Crystals that contain aluminium compared by mean nearest-neighbour distance and density

Calculations with PET-MAD-S 1.6+D3(BJ), run in UPET 0.3.1, provide the mean nearest-neighbour distance and density of the 18 crystals that contain aluminium in the table below.

\begin{tabular}{lrrr}
\hline
crystal & structure & mean nearest-neighbour distance (Å) & density (g/cm³) \\
\hline
InAlN2 & R-3m & 2.129 & 6.872 \\
TaAlO4 & C2/m & 1.859 & 6.448 \\
InAlN2 & R3m & 1.947 & 5.520 \\
Sc2Al2InN5 & C2/m & 2.108 & 5.341 \\
Al3Ga4As7 & R3m & 2.443 & 4.663 \\
Al2In2As3P & Cm & 2.459 & 4.576 \\
AlIn2P3 & P3m1 & 2.445 & 4.102 \\
AlGa7P8 & P3m1 & 2.348 & 3.960 \\
AlGa3P4 & P-43m & 2.351 & 3.733 \\
Li2Al2TeSe3 & C2 & 2.453 & 3.702 \\
ScAl2N3 & P-3m1 & 1.990 & 3.569 \\
AlSe & C2/m & 2.449 & 3.361 \\
Al2AsPSe4S4 & P2 & 2.201 & 3.174 \\
Al2BAsP2 & P3m1 & 2.216 & 3.080 \\
Al2GaP3 & Cc & 2.355 & 2.978 \\
Al2SeS & Pmn2\_1 & 2.362 & 2.842 \\
Al5GaP6 & P3m1 & 2.358 & 2.667 \\
AlH3 & R-3c & 1.700 & 1.518 \\
\hline
\end{tabular}

Of all entries, Al2In2As3P has the largest mean nearest-neighbour distance, at 2.459 Å, and AlH3 the smallest mean nearest-neighbour distance, at 1.700 Å. We find no clear pattern between the mean nearest-neighbour distance and the density in these crystals.